Here we turn to 6 films that contain iron, whose maximum atomic spin moment and density of states near the Fermi level were calculated with PBE. All calculations were made in GPAW, and the table below sets out the results. All crystal structures were first relaxed with a different method, namely LDA, and then used in these calculations.

```
crystal	crystal structure	film	max. spin moment of an atom (μB)	DOS within 0.2 eV of the Fermi level (states/eV per atom)
FeCoRuSi(110)	F-43m	8.0 Å	2.830	0.654
FeCo(110)	–	12 Å, Fe at the surface	2.800	0.653
Fe2Co3Pt(110)	–	12 Å, Pt at the surface	2.712	0.789
Fe2Ni(10-10)	–	10 Å, Fe at the surface	2.662	1.163
Fe4Ni3Ru2(10-10)	–	10 Å, Ru at the surface	2.346	1.427
Al2Fe4Ni3(10-10)	–	10 Å, Al at the surface	2.186	0.964
```

A larger maximum atomic spin moment mostly goes together with a lower density of states near the Fermi level in this table, although some crystals depart from this. FeCoRuSi(110) is an exception: its maximum atomic spin moment is larger than that of FeCo(110) (2.830 μB against 2.800 μB), yet its density of states near the Fermi level is higher, 0.654 states/eV per atom against 0.653 states/eV per atom.

The highest density of states near the Fermi level in the table belongs to Fe4Ni3Ru2(10-10) (1.427 states/eV per atom), the lowest to FeCo(110) (0.653 states/eV per atom). The 3 crystals that contain nickel have a mean density of states near the Fermi level of 1.185 states/eV per atom, the others one of 0.699 states/eV per atom.